## Table of formation energy, volume per atom and maximum atomic spin moment for crystals that contain cadmium

This update covers 10 crystals that contain cadmium, with the formation energy, volume per atom and maximum atomic spin moment of each calculated with LDA in VASP 6.6.1.

| crystal | formation energy (eV/atom) | volume per atom (Å³) | max. spin moment of an atom (μB) |
|---|---|---|---|
| Zn4CdCoO6 (R3) | -1.44 | 12.0 | 2.46 |
| TmCd (CsCl type) | -0.40 | 24.1 | 1.23 |
| CdNi4HgO8 (F-43m) | -1.02 | 10.6 | 0.41 |
| CaCdNi4O8 (F-43m) | -1.41 | 10.6 | 0.62 |
| V4ZnCdO8 (F-43m) | -2.30 | 10.2 | 0.45 |
| Mg2Zn4CdCuO8 (Pm) | -1.81 | 11.8 | 0.52 |
| CdNi2O4 (spinel) | -1.14 | 10.4 | 0.59 |
| Tm2CdS4 (spinel) | -1.55 | 23.3 | 1.59 |
| MgV4CdO8 (F-43m) | -2.48 | 10.2 | 0.47 |
| Zn4CdCuO6 (R3) | -1.41 | 11.9 | 0.53 |

On the whole, the maximum atomic spin moment follows the volume per atom upward, although some crystals may not fit the trend. The trend does not hold for TmCd compared with Zn4CdCoO6. With 24.1 Å³ against 12.0 Å³, TmCd has the larger volume per atom, but its maximum atomic spin moment of 1.23 μB is smaller than that of Zn4CdCoO6, which is 2.46 μB.